Here are static permittivity, longitudinal speed of sound, c-axis lattice thermal conductivity at 300 K and elastic constant C12 for 13 crystals of space group R-3m. All values come from PBEsol calculations run in VASP.

| crystal | static relative permittivity | longitudinal speed of sound (km/s) | c-axis lattice thermal conductivity at 300 K (W/(m K)) | C12 (GPa) |
|---|---|---|---|---|
| LiInS2 | 22.5 | 4.92 | 1 | 35.93 |
| Sr2PBr | 12.5 | 3.95 | 1 | 19.61 |
| CsLaSe2 | 12.9 | 3.42 | 1 | 19.48 |
| NaInS2 | 14.5 | 4.79 | 2 | 36.90 |
| NaYSe2 | 14.1 | 4.14 | 2 | 24.36 |
| CsYSe2 | 12.9 | 3.72 | 2 | 19.54 |
| Ba2AuClO2 | 9.2 | 3.33 | 2 | 43.29 |
| KYS2 | 11.9 | 5.23 | 3 | 25.87 |
| Mg3ZnO4 | 12.8 | 8.29 | 6 | 93.41 |
| ScAl2InN4 | 28.9 | 8.71 | 7 | 130.19 |
| YScAl2N4 | 34.4 | 8.94 | 7 | 133.45 |
| MgZnO2 | 16.2 | 7.37 | 9 | 110.47 |
| Zn2GaIn3O8 | 11.8 | 6.05 | 15 | 114.72 |

Of all crystals in the table, YScAl2N4 has the highest elastic constant C12 (133.45 GPa) and CsLaSe2 the lowest elastic constant C12 (19.48 GPa). On the whole, crystals with a higher c-axis lattice thermal conductivity at 300 K also have a higher elastic constant C12, though not every pair follows this. Compare CsYSe2 with LiInS2: c-axis lattice thermal conductivity at 300 K is 2 W/(m K) and 1 W/(m K), elastic constant C12 is 19.54 GPa and 35.93 GPa. So CsYSe2 has the higher c-axis lattice thermal conductivity at 300 K but the lower elastic constant C12. Splitting the table: the 3 crystals that contain zinc average 106.20 GPa in elastic constant C12, the rest 48.86 GPa.